Table of outward shift of the neighbours, gap between filled and empty levels and defect formation energy for point defects in crystals that contain scandium

The outward shift of the neighbours, gap between filled and empty levels and defect formation energy in this table come from r2SCAN calculations in VASP 6.6.1 and cover 9 point defects in crystals that contain scandium.

```
crystal	crystal structure	defect	mean outward shift of neighbours (Å)	gap between filled and empty levels (eV)	defect formation energy (eV)
Sc2AlInN4	P2/m	Sc-on-In antisite, cell of 32 atoms	0.0	1.576	-4.69
ScAlIn2O6	R3	Al-on-In antisite (site 2 of 2), cell of 40 atoms	-0.2	3.488	-3.14
Sc2AlN3	Cmcm	Sc-on-Al antisite, cell of 24 atoms	0.1	0.655	-1.89
ScZrAgS4	Imma	S vacancy (next to 1 Ag, 1 Sc and 2 Zr), cell of 27 atoms	-0.4	0.974	3.53
Sc3AlN4	P2/m	N vacancy (site 6 of 6), cell of 31 atoms	0.1	0.000	4.48
ScInO3	R-3	In-on-Sc antisite, cell of 40 atoms	0.0	3.574	5.07
YSc2InN4	R-3m	In vacancy, cell of 31 atoms	0.1	0.000	5.66
ScInN2	Amm2	Sc vacancy (site 2 of 3), cell of 23 atoms	0.1	0.000	9.67
Sc2Si2O7	C2/m	Sc vacancy, cell of 32 atoms	0.4	0.416	15.14
```

Sorting by outward shift of the neighbours puts the crystals roughly, but not exactly, in order of falling gap between filled and empty levels. One case against the trend: for the In-on-Sc antisite in ScInO3 the outward shift of the neighbours is 0.0 Å and the gap between filled and empty levels is 3.574 eV, for the S vacancy in ScZrAgS4 the outward shift of the neighbours is -0.4 Å and the gap between filled and empty levels is 0.974 eV. The larger outward shift of the neighbours here comes with the larger gap between filled and empty levels. Mean gap between filled and empty levels: 2.493 eV for the 3 crystals that contain oxygen, 0.534 eV for all others.